Table of Poisson's ratio, transverse speed of sound and volume per atom for crystals of space group C2/m

Using UPET 0.3.1, I obtained the Poisson's ratio, transverse speed of sound and volume per atom of 11 crystals of space group C2/m at the PET-OMat-S level. These calculated values are listed in the table.

| crystal | Poisson's ratio | transverse speed of sound (km/s) | volume per atom (Å³) |
|---|---|---|---|
| Ca5SeS4 | 0.214 | 3.615 | 24.0 |
| AuPd3Sn4 | 0.404 | 1.376 | 21.4 |
| LiZr2S4 | 0.239 | 2.732 | 20.6 |
| NaLiGa8 | 0.344 | 1.680 | 20.1 |
| In2Ni3Bi2 | 0.325 | 1.822 | 20.0 |
| VW2Si6 | 0.198 | 4.316 | 13.4 |
| Al3NiPtRu | 0.328 | 2.785 | 13.4 |
| Ta4Co7Ag | 0.291 | 2.756 | 13.3 |
| Co4NiSi10 | 0.329 | 3.578 | 12.8 |
| Hf2TaW2C5 | 0.245 | 3.514 | 11.4 |
| Cr6C5 | 0.220 | 4.836 | 9.3 |

I find the highest Poisson's ratio for AuPd3Sn4 (0.404) and the lowest Poisson's ratio for VW2Si6 (0.198). As a rule, though not without exception, a crystal with a higher transverse speed of sound has a lower Poisson's ratio here. The trend breaks down for Co4NiSi10 relative to LiZr2S4. Its transverse speed of sound is higher, at 3.578 km/s against 2.732 km/s, but its Poisson's ratio is higher, at 0.329 against 0.239. Averaged over the 3 crystals that contain nickel, the Poisson's ratio is 0.327. For the other crystals the mean is 0.269.